In this experiment 17 crystals that contain aluminium were calculated with PBE in FLEUR MaX-R8.1, and their densities of states near the Fermi level are set out below. The column of mean atomic mass derives from the formula alone, not from the calculations.

```
crystal             DOS within 0.2 eV of the Fermi level (states/eV per atom)  mean atomic mass (u)
ScAl2As3 (P-6m2)                                                        0.229                  53.9
Sc2AlAg5 (R-3m)                                                         0.608                  82.0
Al4NiPt (I422)                                                          0.398                  60.3
Hf2AlCu (P3m1)                                                          0.640                 111.9
Cr6AlSi (Pm-3)                                                          0.729                  45.9
Pr3AlC (Pm-3m)                                                          5.355                  92.3
TaAl2Ru3 (P4/mmm)                                                       0.359                  89.7
AlMo6Si (Pm-3)                                                          0.515                  78.8
AlSb (R-3m)                                                             0.538                  74.4
TiAlPdAs (Pmn2_1)                                                       0.627                  64.0
AlCuAg2 (P3m1)                                                          0.209                  76.6
YAl2 (cubic Laves)                                                      0.589                  47.6
MnZnAlCu (P4mm)                                                         0.432                  52.7
Ta3NbAl4 (I4/mmm)                                                       0.406                  93.0
Al4CoNiRu2 (R-3m)                                                       0.215                  53.5
Al2CuAg (R3m)                                                           0.297                  56.3
Sc2AlGa (Cmmm)                                                          0.593                  46.7
```

The density of states near the Fermi level ranges from 0.209 states/eV per atom for AlCuAg2 to 5.355 states/eV per atom for Pr3AlC. No clear relation between the mean atomic mass and the density of states near the Fermi level appears in this table. With nearly equal mean atomic mass, 92.3 u for Pr3AlC and 93.0 u for Ta3NbAl4, the two crystals differ clearly in density of states near the Fermi level: 5.355 states/eV per atom against 0.406 states/eV per atom.